For 7 crystals of space group R3m that contain phosphorus I calculated the minimum direct gap and effective hole mass with r2SCAN, using the unnamed code, and collected the results in the table below. The crystal structures were relaxed beforehand with PBEsol, not with the method used for these values. Only the mean atomic mass is not a result of the calculations, since it is just the formula weight divided by the number of atoms.

```
crystal     minimum direct gap (eV)  mean atomic mass (u)  hole mass (mₑ)
AlGa4P5                         2.2                 46.07           0.254
Al2GaIn2P5                      1.5                 50.82           0.286
Cu4PbP10                        1.1                 51.41           0.391
Ga5AsP4                         1.7                 54.74           0.227
GaIn4P5                         0.9                 68.39           0.187
GaIn6P7                         0.9                 69.68           0.187
In5As3P2                        0.4                 86.08           0.087
```

Of all the entries, In5As3P2 has the smallest effective hole mass (0.087 mₑ), while Cu4PbP10 has the largest (0.391 mₑ). On the whole, mean atomic mass and effective hole mass move in opposite directions here. Where the mean atomic mass is higher, the effective hole mass is usually smaller. For Cu4PbP10 and AlGa4P5, the mean atomic mass is 51.41 u and 46.07 u, and the effective hole mass is 0.391 mₑ and 0.254 mₑ. Here the crystal with the higher mean atomic mass has the larger effective hole mass, against the tendency.